The data set contains 12 crystals of space group P2/m that contain nitrogen. For each, the formation energy, lattice parameter b and volume per atom were calculated with PBEsol, using GPAW 26.7.0.

```
crystal    formation energy (eV/atom)   b (Å)  volume per atom (Å³)
SrZn2N2                       −0.1326  3.3723                  14.5
CaZn2N2                       −0.2221  3.2838                  13.2
TiMo3N4                       −0.9091  2.8303                   9.7
HfNb2MoN4                     −1.1285  2.9240                  10.6
YScAlInN4                     −1.1686  3.2289                  11.5
HfNb7N8                       −1.2956  3.0957                  10.6
HfTa2NbN4                     −1.3122  3.1151                  10.7
YSc2InN4                      −1.4184  3.2697                  12.3
ZrHf2N2                       −1.5814  3.2082                  13.8
Hf2TiN2                       −1.5843  3.1400                  12.8
Y2ScAlN4                      −1.6120  3.2393                  12.0
ZrHf2TiN4                     −1.8858  3.1574                  11.1
```

Within the table, the volume per atom is largest for SrZn2N2, at 14.5 Å³, and smallest for TiMo3N4, at 9.7 Å³. Crystals with a larger volume per atom tend to have a larger lattice parameter b as well, although the relation is not strict. ZrHf2N2 and YSc2InN4 run against the tendency: with a volume per atom of 13.8 Å³ against 12.3 Å³, ZrHf2N2 has the larger volume per atom, whereas its lattice parameter b, 3.2082 Å against 3.2697 Å, is smaller. Hf2TiN2 and YScAlInN4 also do not follow the tendency. The volume per atom of Hf2TiN2 is 12.8 Å³ and that of YScAlInN4 is 11.5 Å³, so Hf2TiN2 has the larger volume per atom. Its lattice parameter b, however, is 3.1400 Å, which is smaller than the 3.2289 Å of YScAlInN4. For the 3 crystals that contain niobium, the volume per atom averages 10.6 Å³. The other crystals average 12.3 Å³.